Calculated values only: gap between filled and empty levels and maximum atomic spin moment of 10 point defects in crystals that contain lithium, obtained with the unnamed code at the HSE06 level. All calculations start from structures relaxed with PBE.

| crystal | crystal structure | defect | gap between filled and empty levels (eV) | max. spin moment of an atom (μB) |
|---|---|---|---|---|
| LiF | rock salt | Li vacancy, cell of 53 atoms | 0.00 | 0.1 |
| Li2TaNbO6 | R3 | Hg-doped, cell of 40 atoms | 0.29 | 0.1 |
| Na2LiRh3O6 | C2/m | P-doped, cell of 36 atoms | 1.04 | 0.2 |
| LiAgCl2 | Pmn2_1 | H interstitial, +0.5% biaxial strain in the (001) plane, cell of 33 atoms | 1.33 | 0.2 |
| LiAuS | Fddd | S-on-Au antisite, cell of 24 atoms | 0.70 | 0.2 |
| Li3N | P6/mmm | Li vacancy (2-fold site), +1% biaxial strain in the (0001) plane, cell of 31 atoms | 0.55 | 0.4 |
| NaLiBrCl | R3m | S-doped, −1.5% biaxial strain in the (0001) plane, cell of 28 atoms | 0.00 | 0.6 |
| Li2MgMn3O8 | R-3m | Fe-doped, cell of 28 atoms | 3.08 | 2.7 |
| LiSiNO | Pca2_1 | Mn-doped, cell of 32 atoms | 1.66 | 3.7 |
| Na4Li2MnCl8 | I4/mmm | Br-doped, cell of 30 atoms | 5.29 | 4.5 |

Broadly, where the gap between filled and empty levels is larger, the maximum atomic spin moment is larger too. P-doped Na2LiRh3O6 and S-doped NaLiBrCl go against this: P-doped Na2LiRh3O6 has the larger gap between filled and empty levels (1.04 eV against 0.00 eV), yet its maximum atomic spin moment is smaller, 0.2 μB against 0.6 μB. Here too the tendency breaks down. With 1.33 eV, the H interstitial in LiAgCl2 has a larger gap between filled and empty levels than the Li vacancy in Li3N (0.55 eV). Its maximum atomic spin moment of 0.2 μB is nonetheless smaller than the 0.4 μB found for the Li vacancy in Li3N.